Using optB88-vdW in VASP 6.6.1, degree of spin polarisation near the Fermi level and density of states near the Fermi level were calculated for 14 crystals that contain cobalt, and the table gives the results. All structures come from an earlier relaxation with PBEsol, a different method. Mean atomic masses are taken from the formula and are not results of the calculations.

| crystal | structure | degree of spin polarisation (%) | mean atomic mass (u) | DOS within 0.2 eV of the Fermi level (states/eV per atom) |
|---|---|---|---|---|
| MnCo2Pd | P2_1/m | 16 | 69.8 | 1.48 |
| CoNi2Pd | P2/m | 78 | 70.7 | 1.38 |
| CoNi2Cu | P2/m | 71 | 60.0 | 1.30 |
| HfMnCo | Imma | 8 | 97.5 | 1.14 |
| Co2NiPd | P2_1/m | 74 | 70.7 | 1.12 |
| CoPd | WC type | 75 | 82.7 | 1.04 |
| Co3Au | Cu3Au type | 74 | 93.4 | 1.04 |
| Mn3Co3Ni2N2 | Pmmm | 12 | 48.7 | 0.95 |
| CoCuAg2 | P2/m | 66 | 84.6 | 0.90 |
| Fe3Co2Pt | P4/mmm | 56 | 80.1 | 0.77 |
| InCo4Ge3 | R3 | 51 | 71.1 | 0.75 |
| GaCo4Ge3 | R3 | 50 | 65.4 | 0.72 |
| MnCo3Ge3Pb | R3 | 55 | 82.1 | 0.69 |
| CoCu3 | P-6m2 | 46 | 62.4 | 0.61 |

With 78 %, CoNi2Pd has the highest degree of spin polarisation near the Fermi level in the table, while HfMnCo has the lowest, 8 %. No clear link between the degree of spin polarisation near the Fermi level and the density of states near the Fermi level can be seen here. The 4 crystals that contain manganese have a mean degree of spin polarisation near the Fermi level of 23 %, the others one of 64 %.